## Crystals of space group C2/m that contain bromine: effective hole mass and mean nearest-neighbour distance

The table listed the effective hole mass and mean nearest-neighbour distance of 6 crystals of space group C2/m that contain bromine, calculated with PBE in GPAW 26.7.0.

```
crystal      hole mass (mₑ)  mean nearest-neighbour distance (Å)
Bi4PBrO4                0.6                               2.4102
Li12I2BrCl9             0.7                               2.6163
Li12IBr2Cl9             0.8                               2.5778
CsRbLi4Br6              1.0                               2.7632
K5Br2Cl3                1.9                               3.2084
InCdS2Br                2.3                               2.6524
```

Crystals with a larger effective hole mass tended to have a larger mean nearest-neighbour distance as well. Not every crystal followed this tendency. Li12IBr2Cl9, with an effective hole mass of 0.8 mₑ, had a larger effective hole mass than Li12I2BrCl9 (0.7 mₑ), yet its mean nearest-neighbour distance of 2.5778 Å was smaller than the 2.6163 Å of Li12I2BrCl9. Calculations of this kind did not show whether all of these crystals can be made, and some of them exist only on paper.